Take 11 crystals that contain aluminium. Their Fermi velocity and density of states near the Fermi level were worked out with LDA in Elk 10.4.9, and that is what the table shows. Before any of this, the structures had been relaxed with a different method, r2SCAN. The mean atomic mass is just the formula worked out, not something the calculations produce.

| crystal | mean Fermi velocity (×10⁵ m/s) | mean atomic mass (u) | DOS within 0.2 eV of the Fermi level (states/eV per atom) |
|---|---|---|---|
| Ca3Al (Fm-3m) | 3.93 | 37 | 0.7 |
| TiAl3 (Cmmm) | 4.61 | 32 | 0.6 |
| TiAlCuIr (F-43m) | 2.70 | 83 | 0.8 |
| TaAl3 (Cmmm) | 5.46 | 65 | 0.5 |
| NbAlRhW (P4mm) | 2.96 | 102 | 0.8 |
| AlW (Cmme) | 4.82 | 105 | 0.6 |
| TiAl (P4/nmm) | 2.48 | 37 | 1.0 |
| TiAlNiCu (F-43m) | 3.14 | 49 | 0.5 |
| AlIr3 (Cu3Au type) | 3.36 | 151 | 1.0 |
| AlMo (Cmme) | 4.82 | 61 | 0.7 |
| HfAlCoCu (Pmm2) | 3.67 | 82 | 0.7 |

Looking across the table, a higher Fermi velocity tends to come with a lower density of states near the Fermi level. Compare AlMo with TiAlNiCu. The Fermi velocity is higher for AlMo (4.82 ×10⁵ m/s against 3.14 ×10⁵ m/s), but the density of states near the Fermi level of AlMo is higher (0.7 states/eV per atom against 0.5 states/eV per atom). Averaged over the 4 crystals that contain titanium, the Fermi velocity is 3.23 ×10⁵ m/s. For the remaining ones it is 4.15 ×10⁵ m/s.